Poisson's ratio, Grüneisen parameter and mean nearest-neighbour distance of crystals that contain lead

Each row gives Poisson's ratio, Grüneisen parameter and mean nearest-neighbour distance for one of 9 crystals that contain lead. The values come from PBEsol calculations in VASP.

<table>
<tr><th>crystal</th><th>structure</th><th>Poisson's ratio</th><th>Grüneisen parameter at 300 K</th><th>mean nearest-neighbour distance (Å)</th></tr>
<tr><td>HgPb3F8</td><td>Pm-3m</td><td>0.38</td><td>2.7</td><td>2.466</td></tr>
<tr><td>PbCl2</td><td>fluorite</td><td>0.37</td><td>2.8</td><td>2.997</td></tr>
<tr><td>CdPbTeSe</td><td>R3m</td><td>0.33</td><td>2.2</td><td>2.947</td></tr>
<tr><td>Ni3Pb</td><td>Cu3Au type</td><td>0.31</td><td>2.3</td><td>2.651</td></tr>
<tr><td>SrPb3Te4</td><td>Pm-3m</td><td>0.27</td><td>2.3</td><td>3.246</td></tr>
<tr><td>CaPbTe2</td><td>P4/mmm</td><td>0.27</td><td>2.2</td><td>3.190</td></tr>
<tr><td>SnPbTe2</td><td>P4/mmm</td><td>0.24</td><td>2.4</td><td>3.185</td></tr>
<tr><td>Ca2Pb</td><td>antifluorite</td><td>0.23</td><td>1.3</td><td>3.260</td></tr>
<tr><td>Lu3PbC</td><td>Pm-3m</td><td>0.20</td><td>1.4</td><td>2.555</td></tr>
</table>

In most cases, the crystal with the higher Poisson's ratio also has the larger Grüneisen parameter. Compare CdPbTeSe with SnPbTe2. The Poisson's ratio is 0.33 for CdPbTeSe and 0.24 for SnPbTe2. The Grüneisen parameter is 2.2 for CdPbTeSe and 2.4 for SnPbTe2, so CdPbTeSe has the smaller Grüneisen parameter despite its higher Poisson's ratio. Of all crystals listed, PbCl2 has the largest Grüneisen parameter (2.8) and Ca2Pb the smallest (1.3).